Crystals of space group I-42m: band gaps

This table covers 7 crystals of space group I-42m. It shows band gaps. These were computed with revTPSS, using VASP. These calculations start from structures relaxed with r2SCAN. Unlike the other columns, the mean atomic mass is not computed. The formula gives it.

```
crystal	band gap (eV)	mean atomic mass (u)
BaAg2GeS4	0.713	69
BaZr2PbO6	3.336	62
CdAg2SiTe4	0.428	108
CoCu2PbSe4	0.000	89
SrZr2PbO6	3.407	57
Cu3AsSe4	0.000	73
CaZr2PbO6	3.351	53
```

Now a series with one element going down a group: CaZr2PbO6 3.351 eV, SrZr2PbO6 3.407 eV, BaZr2PbO6 3.336 eV. The band gap does not change in one direction. Compare mean atomic mass and band gap. In most cases, the crystal with the higher mean atomic mass has the smaller band gap. CdAg2SiTe4 and Cu3AsSe4 are one exception. The mean atomic mass of CdAg2SiTe4 is higher (108 u against 73 u). But its band gap is larger (0.428 eV against 0.000 eV).